Here we look at 12 crystals that contain vanadium. Their volume per atom and density were calculated with PET-OMat-S in UPET and are given in the table. The mean atomic mass simply follows from each formula and does not come from the calculations.

```
crystal               volume per atom (Å³)  density (g/cm³)  mean atomic mass (u)
V3BiSb (R-3m)                        18.43              8.7                  96.7
VRuSb (half-Heusler)                 18.38              8.2                  91.3
VFe2Sn (Heusler)                     13.41              8.7                  70.3
TiVSiGe (Pmmm)                       14.60              5.7                  49.9
Ti7V (P-6m2)                         16.86              4.8                  48.3
V3Co2NiSi3 (P3m1)                    13.55              5.6                  46.0
GdVO4 (I4_1/amd)                     14.24              5.3                  45.4
VFeSi2 (P2_1)                        12.22              5.5                  40.7
VAl (P4/mmm)                         14.28              4.5                  39.0
TiV2WO8 (P2/m)                       11.08              5.8                  38.5
VSi4SnC4 (P3m1)                      13.04              4.2                  33.0
VO2 (P4_2/mnm)                       10.30              4.5                  27.6
```

Crystals with a higher mean atomic mass mostly have a larger volume per atom as well. The tendency does not hold everywhere. Compare VFe2Sn and VAl: the mean atomic mass is 70.3 u for VFe2Sn and 39.0 u for VAl, while the volume per atom is 13.41 Å³ for VFe2Sn and 14.28 Å³ for VAl, so the volume per atom of VFe2Sn is smaller.

The mean volume per atom is 11.87 Å³ for the 3 crystals that contain oxygen and 14.97 Å³ for those that do not. The volume per atom spans from 10.30 Å³ for VO2 to 18.43 Å³ for V3BiSb.